We calculated the shear modulus, transverse speed of sound, elastic constant C12 and lattice parameter a of 7 crystals with the cubic perovskite structure with rev-vdW-DF2, using CP2K 2026.2, and the results are collected in the following table.

```
crystal	shear modulus (GPa)	transverse speed of sound (km/s)	C12 (GPa)	a (Å)
SrTaO3	88.5	3.319	91.9	4.030
SrSnO3	90.1	3.864	68.1	4.121
SrZrO3	94.9	4.273	73.2	4.169
SrHfO3	106.6	3.765	76.7	4.109
BaGeO3	107.8	4.008	87.2	3.997
CaGeO3	118.2	4.910	96.6	3.790
SrGeO3	118.4	4.450	90.0	3.867
```

The data indicate an inverse tendency: where the elastic constant C12 is higher, the lattice parameter a is mostly smaller. One departure from the trend involves SrTaO3 and BaGeO3: SrTaO3 has the higher elastic constant C12 of the two (91.9 GPa versus 87.2 GPa) but the larger lattice parameter a (4.030 Å versus 3.997 Å).